# Summary: Poisson's ratio, longitudinal speed of sound, Debye temperature and density of crystals that contain magnesium

I calculated the Poisson's ratio, longitudinal speed of sound, Debye temperature and density of 14 crystals that contain magnesium with PET-OMat-S, using UPET 0.3.1, and the values are collected below.

\begin{tabular}{lrrrrr}
\hline
crystal & structure & Poisson's ratio & longitudinal speed of sound (km/s) & elastic Debye temperature (K) & density (g/cm³) \\
\hline
MgZn2Hg3Te6 & P3m1 & 0.3176 & 3.0 & 159 & 6.184 \\
Mg3ZnCd2Te6 & Cm & 0.3300 & 3.4 & 176 & 4.563 \\
Mg4Cd4Te5Se3 & Pm & 0.3397 & 3.5 & 181 & 4.523 \\
Mg6CdTe4Se3 & R3m & 0.3426 & 3.8 & 198 & 3.796 \\
CaMgGeSe3 & P-6 & 0.3341 & 3.9 & 221 & 3.938 \\
MgZn3Te2SeS & Pm & 0.3007 & 4.1 & 242 & 4.598 \\
MgGePb2N4 & Ama2 & 0.3641 & 4.3 & 263 & 7.436 \\
Mg2TeSe & P-6m2 & 0.3049 & 4.3 & 265 & 4.439 \\
MgSnAsP & I2\_12\_12\_1 & 0.2777 & 4.7 & 285 & 3.824 \\
MgZn3Se4 & Pm-3m & 0.2825 & 4.7 & 314 & 5.622 \\
MgCdCo2O4 & P3m1 & 0.3917 & 5.4 & 320 & 4.928 \\
MgNi4Ge & P-6m2 & 0.3817 & 5.1 & 330 & 7.577 \\
MgMn6Ge5Sn & P-6m2 & 0.2335 & 5.2 & 413 & 7.213 \\
MgO & zinc blende & 0.2988 & 8.2 & 634 & 2.723 \\
\hline
\end{tabular}

The longitudinal speed of sound and the Debye temperature tend to go together: a higher longitudinal speed of sound mostly comes with a higher Debye temperature. MgCdCo2O4 and MgNi4Ge go against this. MgCdCo2O4 has the higher longitudinal speed of sound of the two (5.4 km/s against 5.1 km/s), but its Debye temperature of 320 K is lower than the 330 K of MgNi4Ge.